## Computed density and lattice parameter a of crystals of space group Fm-3m that contain bromine

Below are 10 crystals of space group Fm-3m that contain bromine. Their density and lattice parameter a come from calculations with PET-OMat-S, run in UPET 0.3.1. One column needs no calculation at all. The mean atomic mass comes straight from the chemical formula.

| crystal | density (g/cm³) | mean atomic mass (u) | a (Å) |
|---|---|---|---|
| Cs2InBiBr6 | 4.1 | 106.90 | 12.001 |
| Cs2InAuBr6 | 5.0 | 105.70 | 11.191 |
| Cs2CuPbBr6 | 4.9 | 101.60 | 11.159 |
| Cs2InAgBr6 | 4.6 | 96.79 | 11.213 |
| Rb2CuPbBr6 | 4.5 | 92.11 | 11.076 |
| Cs2CaZnBr6 | 4.1 | 85.07 | 11.131 |
| K2CuPbBr6 | 4.1 | 82.84 | 11.027 |
| K2ReBr6 | 4.1 | 82.65 | 10.655 |
| Na2CuPbBr6 | 4.0 | 79.61 | 10.954 |
| Li6VBr2Cl6 | 2.6 | 31.01 | 10.548 |

For most crystals here, the lattice parameter a and the mean atomic mass change in the same direction. A larger lattice parameter a usually comes with a higher mean atomic mass. Cs2InAgBr6 and Cs2InAuBr6 go against this tendency. Cs2InAgBr6 has the larger lattice parameter a of the two (11.213 Å and 11.191 Å), but its mean atomic mass of 96.79 u is lower than that of Cs2InAuBr6, which is 105.70 u. Averaged over the 3 crystals that contain indium, the lattice parameter a is 11.468 Å. Averaged over all other crystals, it is 10.936 Å.